The table below lists the mean nearest-neighbour distance and band gap of 10 crystals that contain gallium, which we calculate with r2SCAN+rVV10 in the unnamed code.

\begin{tabular}{lrrr}
\hline
crystal & structure & mean nearest-neighbour distance (Å) & band gap (eV) \\
\hline
GaBi & rock salt & 2.95 & 0.00 \\
GaSb & rock salt & 2.86 & 0.00 \\
GaAs & rock salt & 2.65 & 0.00 \\
GaIn6As7 & R3 & 2.57 & 0.22 \\
GaP & rock salt & 2.55 & 0.00 \\
GaIn6P7 & R3 & 2.48 & 1.20 \\
MnGa4 & Im-3m & 2.39 & 0.00 \\
GaN & rock salt & 2.10 & 1.19 \\
ScGa3C3 & P6\_3/mmc & 2.08 & 0.60 \\
La2ScGaO6 & C2/m & 2.07 & 4.51 \\
\hline
\end{tabular}

Most crystals that have a larger mean nearest-neighbour distance show a smaller band gap. Compare GaIn6As7 with MnGa4: GaIn6As7 has the larger mean nearest-neighbour distance, 2.57 Å against 2.39 Å, while its band gap of 0.22 eV is larger than the 0.00 eV of MnGa4. The tendency also fails for GaIn6P7 and ScGa3C3. GaIn6P7 reaches a larger mean nearest-neighbour distance than ScGa3C3, 2.48 Å against 2.08 Å, and still ends up with a larger band gap: 1.20 eV compared with 0.60 eV. With 2.10 Å and 2.07 Å, GaN and La2ScGaO6 hardly differ in mean nearest-neighbour distance. Their band gaps, 1.19 eV and 4.51 eV, differ clearly.